## Density of states near the Fermi level and work function of films with (100) faces

The table lists the density of states near the Fermi level and work function of 8 films with (100) faces, calculated with LDA+SOC in GPAW. Structures were not relaxed with the method used here but earlier, with PBEsol.

```
crystal           crystal structure                    film  DOS within 0.2 eV of the Fermi level (states/eV per atom)  work function (eV)
WMoSi4(100)                       –  8 Å, Si at the surface                                                       0.55                 4.6
BaZn2Sn2(100)                     –  7 Å, Ba at the surface                                                       0.42                 4.1
Cu2As(100)                   P4/nmm                   9.4 Å                                                       0.31                 5.1
Cs2BaZn6Sn6(100)                  –  7 Å, Cs at the surface                                                       0.47                 3.7
WMoSi2As2(100)                    –  8 Å, As at the surface                                                       0.70                 5.0
TiPtSi2(100)                 Pmn2_1                   8.0 Å                                                       0.51                 4.6
RuAsN(100)                   Pmn2_1                   8.5 Å                                                       0.44                 4.7
BaPd2As2(100)                I4/mmm                   8.9 Å                                                       0.41                 4.0
```

The work function and the density of states near the Fermi level show no clear relation in this table. Averaged over the 3 crystals that contain barium, the work function is 3.9 eV, compared with 4.8 eV for the rest. For the work function, the extremes are Cu2As(100) at 5.1 eV and Cs2BaZn6Sn6(100) at 3.7 eV.